Computed density and volume per atom for a set of crystals of three elements

Listed here are 11 crystals of three elements together with their density and volume per atom, as calculated in the unnamed code at the PBE level. No calculation is needed for the mean atomic mass, which is determined by the formula.

```
crystal,density (g/cm³),mean atomic mass (u),volume per atom (Å³)
In2RuW2 (I4/mmm),11.72,139.68,19.78
In2SnTe2 (P6mm),6.21,120.71,32.31
In3Sb2As (I-4m2),5.37,110.48,34.15
SrPtB2 (P4/mmm),7.82,76.08,16.15
K2MnRu2 (Ibam),4.68,67.05,23.79
ZnCd3O4 (P-43m),6.20,58.33,15.61
LaMg6Sb (Amm2),3.26,50.81,25.85
Zr2Al3N (Cmmm),4.45,46.23,17.26
Mg2Ti3O3 (P1),3.75,30.03,13.30
Na6HF5 (P-3m1),2.46,19.49,13.14
Be3CCl2 (P-3m1),1.91,18.32,15.92
```

Where the mean atomic mass is higher, the volume per atom is usually larger too, although the relation is not strict. The tendency does not hold for SrPtB2 and LaMg6Sb. Although SrPtB2 has a higher mean atomic mass (76.08 u, against 50.81 u for LaMg6Sb), its volume per atom of 16.15 Å³ is smaller than the 25.85 Å³ of LaMg6Sb. In2RuW2 and In3Sb2As also run against the trend: In2RuW2 has the higher mean atomic mass (139.68 u against 110.48 u), yet its volume per atom of 19.78 Å³ is smaller than that of In3Sb2As (34.15 Å³).